## Computed lattice parameter c and band gap for crystals of space group Cmcm that contain oxygen

Calculated values of the lattice parameter c and band gap for 7 crystals of space group Cmcm that contain oxygen are summarized below. The calculations used vdW-DF-cx as implemented in SIESTA 5.4.2.

```
crystal    c (Å)  band gap (eV)
MgGeO3      7.00            2.3
NbCuSe2O7   7.25            0.2
LiNbSe2O7   7.29            2.3
NbAuSe2O7   7.34            0.6
NbAgSe2O7   7.35            1.2
NaNbSe2O7   7.36            2.4
TaNbO5      7.46            1.2
```

No systematic connection between the band gap and the lattice parameter c is apparent in these results. Among these crystals, NaNbSe2O7 has the largest band gap, 2.4 eV, and NbCuSe2O7 the smallest, 0.2 eV. Whether each of these crystals can actually be made is not shown by such calculations. Some of them are known only on paper.